Using MACE 0.3.16 with MACE-MPA-0, we calculated the maximum shift of a host atom and defect formation energy of 15 point defects in crystals that contain phosphorus. The table summarizes the values.

| crystal | crystal structure | defect | max. shift of a host atom (Å) | defect formation energy (eV) |
|---|---|---|---|---|
| Hf3P2 | Pnma | O interstitial, cell of 41 atoms | 0.175 | −4.44 |
| AlGa3P4 | P3m1 | Al-on-Ga antisite (site 3 of 3), cell of 32 atoms | 0.007 | −0.39 |
| Al2AsP | P3m1 | P-on-As antisite (site 2 of 3), cell of 48 atoms | 0.087 | −0.30 |
| Ga4SbAsP2 | R3m | P-on-As antisite, cell of 32 atoms | 0.081 | −0.13 |
| AlInP2 | R3m | P-on-In antisite, cell of 28 atoms | 0.235 | 1.64 |
| GaIn5As2P4 | Cm | P vacancy (site 2 of 4), cell of 23 atoms | 0.543 | 1.80 |
| Ga3In2As2P3 | Cm | P vacancy (next to 1 Ga and 3 In), cell of 29 atoms | 0.492 | 1.87 |
| B6P5N | Cm | B vacancy (site 2 of 4), cell of 35 atoms | 0.427 | 2.10 |
| Al3GaAs2P2 | Pm | P-on-Al antisite (site 3 of 3), cell of 32 atoms | 0.071 | 2.12 |
| Al5Sb2P3 | I-4m2 | Sb vacancy, cell of 29 atoms | 0.539 | 2.38 |
| Al4AsP3 | Pm | P interstitial, cell of 33 atoms | 1.082 | 2.81 |
| BP | wurtzite | B-on-P antisite, cell of 36 atoms | 0.108 | 3.06 |
| GaP | wurtzite | P interstitial, cell of 37 atoms | 1.165 | 3.42 |
| Y3TlP4 | Pm-3m | Y vacancy, cell of 31 atoms | 3.168 | 5.50 |
| B6AsP5 | Cm | As interstitial, cell of 25 atoms | 1.410 | 7.06 |

In most cases, a higher defect formation energy goes together with a larger maximum shift of a host atom. One exception: the B-on-P antisite in BP has a higher defect formation energy than the P vacancy in GaIn5As2P4 (3.06 eV against 1.80 eV), while the maximum shift of a host atom of the B-on-P antisite in BP is smaller (0.108 Å against 0.543 Å).

The defects are neutral, and their energies are given for atoms exchanged with the pure elements.